### Formation energy, density and volume per atom across crystals that contain nitrogen

The table lists the formation energy, density and volume per atom of 10 crystals that contain nitrogen, calculated with PBEsol in the unnamed code. The mean atomic mass does not come from the calculations. It follows from the formula.

| crystal | formation energy (eV/atom) | density (g/cm³) | volume per atom (Å³) | mean atomic mass (u) |
|---|---|---|---|---|
| In5AsP3N (Imm2) | −0.08 | 5.329 | 23.55 | 75.6 |
| In5As2PN2 (R3m) | 0.08 | 5.887 | 22.08 | 78.3 |
| Sc6AsN5 (P31m) | −1.63 | 3.716 | 15.44 | 34.6 |
| MgZr2IN3 (P4/mmm) | −1.35 | 5.875 | 15.17 | 53.7 |
| AlGa4InN6 (Cm) | −0.60 | 5.894 | 11.85 | 42.1 |
| Hf3TiN4 (Pm-3m) | −1.87 | 12.098 | 10.97 | 79.9 |
| ZrAlCN (R3m) | −0.84 | 5.528 | 10.83 | 36.1 |
| Nb2MoN3 (P-6m2) | −1.04 | 8.615 | 10.40 | 54.0 |
| Hf2Ti3TaN6 (Cm) | −1.76 | 10.331 | 10.25 | 63.8 |
| HfTi3N4 (Cmmm) | −1.89 | 7.950 | 9.87 | 47.3 |

The table shows a tendency for the volume per atom to increase with the formation energy. ZrAlCN breaks the pattern relative to Sc6AsN5. Its formation energy is higher (−0.84 eV/atom against −1.63 eV/atom), and still its volume per atom is smaller (10.83 Å³ against 15.44 Å³). The tendency fails again for Nb2MoN3 against Hf3TiN4. With −1.04 eV/atom, Nb2MoN3 has a higher formation energy than Hf3TiN4 with −1.87 eV/atom, while its volume per atom, 10.40 Å³, is smaller than the 10.97 Å³ of Hf3TiN4.